**Calculated work function and density of states near the Fermi level of films that contain arsenic**

This table covers 7 films that contain arsenic. For each one it gives the work function and density of states near the Fermi level. We calculated these with PBE, using CP2K. Before these calculations, the structures had been relaxed with a different method, LDA.

```json
[
  {"crystal": "InPt2As(100)", "crystal structure": "Pmn2_1", "film": "5.5 Å", "work function (eV)": 4.724, "DOS within 0.2 eV of the Fermi level (states/eV per atom)": 0.51},
  {"crystal": "PdAs2(001)", "crystal structure": "Pa-3", "film": "8.9 Å", "work function (eV)": 4.695, "DOS within 0.2 eV of the Fermi level (states/eV per atom)": 0.42},
  {"crystal": "TaNbAsP(100)", "crystal structure": "Imm2", "film": "8.3 Å", "work function (eV)": 4.687, "DOS within 0.2 eV of the Fermi level (states/eV per atom)": 0.65},
  {"crystal": "Mo3AsP2(10-10)", "crystal structure": "–", "film": "8 Å, As at the surface", "work function (eV)": 4.627, "DOS within 0.2 eV of the Fermi level (states/eV per atom)": 0.59},
  {"crystal": "CrCoAs(100)", "crystal structure": "P4/nmm", "film": "3.5 Å", "work function (eV)": 4.417, "DOS within 0.2 eV of the Fermi level (states/eV per atom)": 1.15},
  {"crystal": "NbMoAs2(100)", "crystal structure": "Imm2", "film": "10.0 Å", "work function (eV)": 4.330, "DOS within 0.2 eV of the Fermi level (states/eV per atom)": 0.78},
  {"crystal": "LaPd2As2(100)", "crystal structure": "I4/mmm", "film": "10.6 Å", "work function (eV)": 3.764, "DOS within 0.2 eV of the Fermi level (states/eV per atom)": 0.38}
]
```

The largest work function belongs to InPt2As(100), with 4.724 eV. The smallest work function belongs to LaPd2As2(100), with 3.764 eV. Looking at the density of states near the Fermi level and the work function together, we find no clear relation between them.